## A table of crystals that contain strontium with their elastic constant C44, elastic constant C33, elastic constant C13 and volume per atom

The table lists 13 crystals that contain strontium with their elastic constant C44, elastic constant C33, elastic constant C13 and volume per atom, calculated with MACE-MPA-0 in MACE.

```
crystal	structure	C44 (GPa)	C33 (GPa)	C13 (GPa)	volume per atom (Å³)
Sr2MgNb2PbO9	P-3m1	66.0	219	81	13.464
Sr2ZrNbO6	P4/m	65.7	321	97	13.958
SrCaO2	R-3m	62.6	181	50	15.807
Sr3VMoO7	I4mm	56.0	217	94	13.730
SrHf2SnO6	P4/mmm	48.7	325	88	14.198
SrSi2	CdI2 type	48.4	90	45	23.319
SrCaRu2O6	P4/mmm	48.4	241	139	12.398
SrCeH6	R-3m	45.8	149	8	10.373
SrAs2O6	P-31m	41.4	139	47	12.964
BaSrOsO4	I4mm	38.2	202	83	14.787
SrGa2	P6/mmm	28.1	60	20	26.090
SrCaPt3O8	R3m	26.3	132	72	14.122
SrCaBr4	R-3m	19.6	35	28	32.463
```

SrHf2SnO6 has the highest elastic constant C33 in the table, 325 GPa, and SrCaBr4 the lowest, 35 GPa. A higher elastic constant C13 tends to go with a higher elastic constant C33 in this table. SrSi2 and SrCeH6 go against this tendency: SrSi2 has the higher elastic constant C13 (45 GPa against 8 GPa), yet its elastic constant C33, 90 GPa, is lower than that of SrCeH6, 149 GPa. Another exception is SrCaRu2O6 compared with SrHf2SnO6. Although SrCaRu2O6 has the higher elastic constant C13, 139 GPa against 88 GPa for SrHf2SnO6, it has a lower elastic constant C33: 241 GPa against 325 GPa. Averaged over the 9 crystals that contain oxygen, the elastic constant C33 is 220 GPa. For the remaining crystals the mean is 84 GPa.